Here we list minimum direct gaps for 12 crystals that contain zinc. The calculations used r2SCAN+rVV10 and were run in VASP. The crystal structures were relaxed with PBEsol before these calculations. Note on mean atomic mass: it is derived from the formula alone.

| crystal | mean atomic mass (u) | minimum direct gap (eV) |
|---|---|---|
| ZnCdH2F2 (Cmmm) | 36.30 | 1.803 |
| Zn4TeSe2S (Pm) | 72.39 | 1.224 |
| Zn4HgTe5 (R3m) | 110.01 | 0.938 |
| MgZnO2 (I4_1/amd) | 30.42 | 3.842 |
| MgZn4S5 (I-4) | 44.61 | 2.985 |
| Sr2ZnN2 (I4/mmm) | 53.73 | 1.103 |
| Zn2TeSe (P-4m2) | 84.33 | 1.480 |
| MgZn2O3 (Cmc2_1) | 33.84 | 2.110 |
| Ba2ZnN2 (I4/mmm) | 73.61 | 0.631 |
| Zn2SiGeN4 (P2_1) | 35.94 | 3.160 |
| Ca2ZnN2 (I4/mmm) | 34.71 | 1.300 |
| ZnS (zinc blende) | 48.72 | 2.741 |

Crystals with a larger minimum direct gap mostly have a lower mean atomic mass. There are exceptions. Compare ZnS and Ca2ZnN2. ZnS has the larger minimum direct gap, 2.741 eV against 1.300 eV. But its mean atomic mass is higher, 48.72 u against 34.71 u. Of the crystals listed, 3 contain magnesium. On average their minimum direct gap is 2.979 eV. The other crystals average 1.598 eV.

Some of these crystals exist only on paper. The calculations do not show which ones can be made.